Volume per atom and Poisson's ratio of crystals of space group P6_3/mmc

For 16 crystals of space group P6_3/mmc, the volume per atom and Poisson's ratio were calculated with PBEsol using SIESTA, and the results are given below.

| crystal | volume per atom (Å³) | Poisson's ratio |
|---|---|---|
| Hf2SN2 | 13.914 | 0.314 |
| ScN | 13.222 | 0.319 |
| ScInO3 | 12.871 | 0.331 |
| Na3Bi | 30.714 | 0.243 |
| SiSb | 26.550 | 0.320 |
| AlN | 9.850 | 0.255 |
| KTaO2 | 12.366 | 0.231 |
| Si | 20.373 | 0.237 |
| ZnWN2 | 9.808 | 0.287 |
| Na3As | 24.846 | 0.236 |
| LuAuO2 | 15.486 | 0.397 |
| Au | 17.296 | 0.417 |
| Al | 16.341 | 0.328 |
| Ag | 16.821 | 0.364 |
| GaBiO3 | 13.759 | 0.372 |
| Li3Sb | 19.506 | 0.158 |

In these results, volume per atom and Poisson's ratio did not appear to be related in any clear way.